The table lists the elastic constant C11, lattice parameter a and bulk modulus of 10 crystals with the rock-salt structure, as calculated at the MACE-MPA-0 level with MACE.

```
crystal  C11 (GPa)   a (Å)  bulk modulus (GPa)
InSe         69.11  5.9610                34.5
InS          91.16  5.6524                52.9
MnS         106.33  5.1172                53.6
SnS         117.53  5.8590                57.9
LaAs        145.49  6.2031                62.0
YAs         171.23  5.8437                76.2
YP          215.34  5.6694                93.4
ScS         262.68  5.2038               105.2
TiSi        281.59  5.0508               113.5
NbP         374.00  4.9535               137.7
```

Without exception, the sequence of the crystals by the elastic constant C11 matches their sequence by the bulk modulus. Of all entries, NbP has the highest bulk modulus and InSe the lowest, with 137.7 GPa and 34.5 GPa respectively.